Computed bulk modulus and elastic constant C33 for crystals that contain aluminium

Below, 12 crystals that contain aluminium with their bulk modulus and elastic constant C33, each value calculated at the PBE level in CP2K 2026.2.

```
crystal,bulk modulus (GPa),C33 (GPa)
AlAsO4 (I-4),23.6,49
Al2SbAs (P3m1),55.9,122
AlIn2P2N (P3m1),78.3,156
Al2GaP2N (P3m1),94.8,223
AlB2SbP2 (P3m1),99.0,247
AlB2AsP2 (I-4m2),115.1,239
YAlIn2N4 (P3m1),126.1,211
Ba2NbAlO6 (P4/mmm),148.4,203
YAlO3 (R3m),169.4,282
AlAuO2 (R-3m),170.4,450
AlIn2N3 (P-3m1),180.9,392
ScAlInN3 (P3m1),195.3,416
```

Bulk modulus tends to follow elastic constant C33: the entries with a higher elastic constant C33 mostly show a higher bulk modulus. The tendency breaks for AlB2SbP2 and Ba2NbAlO6. Although the elastic constant C33 of AlB2SbP2 (247 GPa) is higher than that of Ba2NbAlO6 (203 GPa), the bulk modulus of AlB2SbP2 (99.0 GPa) is lower than that of Ba2NbAlO6 (148.4 GPa). Mean bulk modulus: 64.9 GPa for the 3 crystals that contain arsenic, 140.3 GPa for the remaining ones.